Calculated values (PET-MAD-S 1.6, UPET 0.3.1) of the outward shift of the neighbours and maximum shift of a host atom are listed for 14 point defects in crystals that contain copper.

```
crystal,crystal structure,defect,mean outward shift of neighbours (Å),max. shift of a host atom (Å)
CuBiTeO,P4/nmm,"Bi vacancy, cell of 31 atoms",0.2,0.221
MgCu2,cubic Laves,"Cu-on-Mg antisite, cell of 24 atoms",0.0,0.119
AlInCu2O4,P-3m1,"In-on-Al antisite, cell of 32 atoms",0.2,0.164
Al3Cu,C2/m,"Cu-on-Al antisite (next to 9 Al and 3 Cu), cell of 48 atoms",0.0,0.123
TaAl6Cu2Mo2,Cm,"Cu-on-Al antisite (next to 5 Al, 3 Cu, 2 Mo and 2 Ta), cell of 33 atoms",0.0,0.208
CaCuP,P6_3/mmc,"Cu-on-P antisite, cell of 24 atoms",0.1,0.096
Al2CuSiN4,P-6m2,"Al-on-Cu antisite, cell of 32 atoms",-0.1,0.475
ZnCuS2,P3m1,"Cu-on-Zn antisite, +2% biaxial strain in the (0001) plane, cell of 36 atoms",-0.1,0.071
SrCuSb,P6_3/mmc,"Sb-on-Cu antisite, cell of 24 atoms",0.3,0.322
Al4CuAu,Cccm,"Al-on-Cu antisite, cell of 36 atoms",0.1,0.143
AlInCu2Se4,I-4,"In vacancy, cell of 31 atoms",-0.2,0.166
Cu3Au,Cu3Au type,"Au-on-Cu antisite, cell of 32 atoms",0.1,0.082
AlCuSeS,Cm,"S-on-Se antisite, −2.25% biaxial strain in the (11-20) plane, cell of 36 atoms",0.0,0.141
In2CuAgTe2Se2,C2,"In-on-Te antisite, cell of 32 atoms",-0.1,0.789
```

Sorting by outward shift of the neighbours gives no clear order in the maximum shift of a host atom. Of the crystals, 3 contain indium. Their mean maximum shift of a host atom is 0.373 Å, against 0.182 Å for the others.